The table below lists the maximum shift of a host atom and outward shift of the neighbours of 11 point defects in crystals that contain silicon, all calculated with PET-MAD-S 1.6 in UPET 0.3.1.

| crystal | crystal structure | defect | max. shift of a host atom (Å) | mean outward shift of neighbours (Å) |
|---|---|---|---|---|
| Ti3TaSi4 | Pmmm | Ti-on-Ta antisite, cell of 32 atoms | 0.04 | -0.018 |
| WSi2 | I4/mmm | W-on-Si antisite, cell of 27 atoms | 0.06 | 0.030 |
| Ti3Co3Si2Ge | P-62m | Ge-on-Si antisite, cell of 27 atoms | 0.07 | 0.041 |
| HfTiSi4 | F222 | Ti-on-Hf antisite, cell of 36 atoms | 0.07 | -0.054 |
| ZrTiSi2 | Pmn2_1 | Zr vacancy, cell of 31 atoms | 0.13 | -0.073 |
| SiC | Imm2 | Si vacancy (site 2 of 3), cell of 29 atoms | 0.31 | 0.258 |
| Si5GeC4 | Cm | Ge-on-C antisite (site 3 of 4), cell of 30 atoms | 0.37 | 0.285 |
| Pt2Si3 | P6_3/mmc | Pt-on-Si antisite (4-fold site), cell of 30 atoms | 0.51 | 0.374 |
| Si4Sn3C3 | R3m | Si vacancy (next to 3 Si), cell of 29 atoms | 0.70 | -0.515 |
| Si5GeSnC5 | Cm | Si vacancy (site 4 of 5), cell of 35 atoms | 1.85 | 0.024 |
| SiGeSn2 | P3m1 | Sn vacancy (next to 1 Ge and 3 Si), −0.75% biaxial strain in the (0001) plane, cell of 35 atoms | 2.46 | -0.762 |

The maximum shift of a host atom ranges from 0.04 Å for the Ti-on-Ta antisite in Ti3TaSi4 up to 2.46 Å for the Sn vacancy in SiGeSn2. There is no clear pattern linking the maximum shift of a host atom to the outward shift of the neighbours in these data. Among the 3 crystals that contain tin, the maximum shift of a host atom averages 1.67 Å, while the other crystals average 0.20 Å.